The table covers 11 films with (100) faces that contain oxygen. Their electron affinity, band gap and ionisation energy were not measured but calculated, using PBE+D3 as implemented in CP2K. The structures used here had first been relaxed with PBE.

| crystal | crystal structure | film | electron affinity (eV) | band gap (eV) | ionisation energy (eV) |
|---|---|---|---|---|---|
| Mg3Zn2O5(100) | C2/m | 8.7 Å | 4.10 | 0.00 | 4.2 |
| CuBiSeO(100) | P4/nmm | 7.9 Å | 3.86 | 0.49 | 4.3 |
| Mg5CdO6(100) | C2/m | 13.9 Å | 3.51 | 1.02 | 4.5 |
| MgSnO2(100) | P4/nmm | 6.2 Å | 3.72 | 1.80 | 5.5 |
| Na2BiSbO4(100) | C2 | 8.8 Å | 3.75 | 1.79 | 5.5 |
| MgZnO2(100) | Pmn2_1 | 8.3 Å | 3.78 | 2.06 | 5.8 |
| InHO2(100) | Pmn2_1 | 16.7 Å | 4.90 | 1.51 | 6.4 |
| SnO2(100) | I4/m | 16.2 Å | 6.89 | 0.58 | 7.5 |
| GeO2(100) | Pbcn | 4.4 Å | 5.94 | 2.05 | 8.0 |
| SnSiO4(100) | P-42_1m | 4.5 Å | 5.46 | 2.60 | 8.1 |
| SnCO4(100) | I-4 | 7.3 Å | 5.76 | 2.34 | 8.1 |

The electron affinity ranged from 3.51 eV for Mg5CdO6(100) to 6.89 eV for SnO2(100). Where the ionisation energy was higher, the electron affinity was mostly larger too. MgSnO2(100) and Mg3Zn2O5(100) did not fit this. The ionisation energy of MgSnO2(100) was higher (5.5 eV against 4.2 eV), but its electron affinity, 3.72 eV, was smaller than the 4.10 eV of Mg3Zn2O5(100). Likewise, SnSiO4(100) had a higher ionisation energy than SnO2(100), 8.1 eV compared with 7.5 eV. Its electron affinity, at 5.46 eV, was nevertheless smaller than the 6.89 eV recorded for SnO2(100).